Calculations with optB88-vdW, carried out in CP2K, provide the Debye temperature and elastic constant C33 of the 11 crystals of space group P3m1 listed below.

```
crystal    elastic Debye temperature (K)  C33 (GPa)
ZnSiN2                            662.83     374.70
Zn3HgSeS3                         246.35     118.72
AlGaInAs3                         295.60     119.91
ZrHfCN                            552.59     548.62
Al2PN                             649.76     256.42
HgSiBiN                           126.53     110.14
InAlN2                            528.31     323.73
HgSiPN                            319.70     219.47
Al3BAs2P2                         485.48     201.46
AlInSbAs                          247.67     102.42
AlInAsP                           322.74     134.52
```

As a rule, though not without exceptions, the crystals with the higher Debye temperature are also those with the higher elastic constant C33. This does not hold for ZnSiN2 and ZrHfCN. The Debye temperature is 662.83 K for ZnSiN2 and 552.59 K for ZrHfCN, whereas the elastic constant C33 is 374.70 GPa for ZnSiN2 and 548.62 GPa for ZrHfCN, so that the elastic constant C33 of ZnSiN2 is lower. Averaged over the 3 crystals that contain mercury, the Debye temperature is 230.86 K. For the others, the average is 468.12 K.

These results do not indicate whether each crystal can actually be made, and some of the crystals exist only on paper.